# Results for point defects in crystals that contain indium: change in volume per atom and distance to the site's neighbours

This table gives calculated values of the change in volume per atom and distance to the site's neighbours for 10 point defects in crystals that contain indium. The calculations used r2SCAN and were carried out in VASP.

```
crystal     crystal structure                      defect  change in volume (%)  mean distance to neighbours (Å)
InCu7O4                  C2/m   N-doped, cell of 24 atoms                  −1.9                            1.819
InSb                 wurtzite                    12.5% Cd                  −0.7                            2.804
Zr6In2Co                P-62m                      25% Mg                  −0.2                            3.130
AlIn3As2P2               Pmm2                    8.33% Hg                  −0.1                            2.589
InAgSe2                 I-42d                    12.5% Zn                  −0.1                            2.509
In7As5P2                  R3m                      20% Ge                   0.3                            2.680
GaInTe2                I4/mcm  Si-doped, cell of 32 atoms                   0.5                            2.558
ScInCu2               Heusler  Pb-doped, cell of 32 atoms                   0.8                            2.831
Na3InO2                  Pmmm  Pb-doped, cell of 24 atoms                   0.8                            2.442
InN                 rock salt                    12.5% Si                   9.8                            2.505
```

The distance to the site's neighbours does not follow the change in volume per atom in any recognizable way across the crystals listed. Of all the entries, InN with 12.5% Si shows the largest change in volume per atom (9.8 %), while N-doped InCu7O4 shows the smallest change in volume per atom (−1.9 %).